**Calculated lattice parameter a and band gap for crystals of space group P-43m that contain selenium**

What follows is a table of lattice parameter a and band gap for 8 crystals of space group P-43m that contain selenium, computed with r2SCAN in the unnamed plane-wave code. The mean atomic mass is not a result of the calculations. It follows directly from the formula.

<table>
<tr><th>crystal</th><th>a (Å)</th><th>mean atomic mass (u)</th><th>band gap (eV)</th></tr>
<tr><td>Be4SeS3</td><td>4.9421</td><td>26</td><td>3.116</td></tr>
<tr><td>Zn4SeS3</td><td>5.4580</td><td>55</td><td>2.401</td></tr>
<tr><td>Mg3CdSe4</td><td>5.9922</td><td>63</td><td>2.616</td></tr>
<tr><td>Cs3KNa4Se4</td><td>7.7207</td><td>70</td><td>1.964</td></tr>
<tr><td>Cu3AsSe4</td><td>5.5564</td><td>73</td><td>0.000</td></tr>
<tr><td>MgCd3Se4</td><td>6.0860</td><td>85</td><td>1.569</td></tr>
<tr><td>ZnHg3Se4</td><td>6.0513</td><td>123</td><td>0.000</td></tr>
<tr><td>Hg4Te3Se</td><td>6.4782</td><td>158</td><td>0.000</td></tr>
</table>

The lattice parameter a is largest for Cs3KNa4Se4 (7.7207 Å) and smallest for Be4SeS3 (4.9421 Å). On the whole, the lattice parameter a goes up with the mean atomic mass: where the mean atomic mass is higher, the lattice parameter a is mostly larger too. Compare ZnHg3Se4 with Cs3KNa4Se4: the mean atomic mass is 123 u for ZnHg3Se4 and 70 u for Cs3KNa4Se4, so ZnHg3Se4 has the higher mean atomic mass. Even so, its lattice parameter a of 6.0513 Å is smaller than the 7.7207 Å of Cs3KNa4Se4.